# Band gaps of crystals that contain sulfur from calculation

For 10 crystals that contain sulfur, the band gaps given below were calculated with LDA using ABINIT. The structures used here had first been relaxed with PBEsol. The mean atomic mass is not a result of the calculations. It follows from the formula.

| crystal | band gap (eV) | mean atomic mass (u) |
|---|---|---|
| AlAg2BS4 (I-4) | 1.935 | 47.7 |
| NaInS2 (R-3m) | 1.645 | 50.5 |
| BaS3 (P-42_1m) | 1.260 | 58.4 |
| Pb2SeS (P3m1) | 1.023 | 131.4 |
| B2CS (R3m) | 0.791 | 16.4 |
| PtS (P4_2/mmc) | 0.484 | 113.6 |
| AgBiS2 (R-3m) | 0.298 | 95.2 |
| NiS (P4_2/mmc) | 0.000 | 45.4 |
| PdS (P4_2/mmc) | 0.000 | 69.2 |
| CaYPS (P4/mmm) | 0.000 | 48.0 |

AlAg2BS4 and CaYPS show that a similar mean atomic mass need not mean a similar band gap. The mean atomic masses are 47.7 u and 48.0 u, the band gaps 1.935 eV and 0.000 eV. The mean atomic mass and the band gap vary here without a clear connection.

Calculations with LDA tend to give band gaps below experiment.